Table of substitution energy and density of states near the Fermi level for vanadium-doped crystals

The following table holds calculated substitution energy and density of states near the Fermi level for 9 vanadium-doped crystals. The calculations used PBEsol and were run in VASP 6.6.1.

| crystal | crystal structure | defect | substitution energy (eV) | DOS within 0.4 eV of the Fermi level (states/eV per atom) |
|---|---|---|---|---|
| Cr3Si | Pm-3n | V-doped, cell of 32 atoms | -0.355 | 0.666 |
| Nb2MoN3 | P-6m2 | V-doped, cell of 24 atoms | 0.044 | 0.314 |
| Ta3Nb5N8 | Pm | V-doped, cell of 32 atoms | 0.340 | 0.208 |
| TaW2Mo2C5 | P3m1 | V-doped, cell of 40 atoms | 0.352 | 0.338 |
| TaNbC | P3m1 | V-doped, cell of 27 atoms | 0.361 | 0.399 |
| NbCo2 | cubic Laves | V-doped, cell of 24 atoms | 0.378 | 1.528 |
| TaNbC2 | C2/m | V-doped, cell of 32 atoms | 0.528 | 0.355 |
| HfTaC2 | R-3m | V-doped, cell of 28 atoms | 0.950 | 0.300 |
| TaSi3C4 | P3m1 | V-doped, cell of 32 atoms | 1.269 | 0.337 |

The highest density of states near the Fermi level in the table belongs to V-doped NbCo2, the lowest density of states near the Fermi level to V-doped Ta3Nb5N8. The substitution energy does not follow the density of states near the Fermi level in any recognisable way within this table. Taking the 6 crystals that contain tantalum as a group, their mean density of states near the Fermi level is 0.323 states/eV per atom, against 0.836 states/eV per atom for all others. Although the density of states near the Fermi level of V-doped TaW2Mo2C5 (0.338 states/eV per atom) is close to that of V-doped TaSi3C4 (0.337 states/eV per atom), their substitution energies differ clearly, at 0.352 eV and 1.269 eV.

Each defect is neutral, and its energy is stated for exchange of atoms with the pure elements.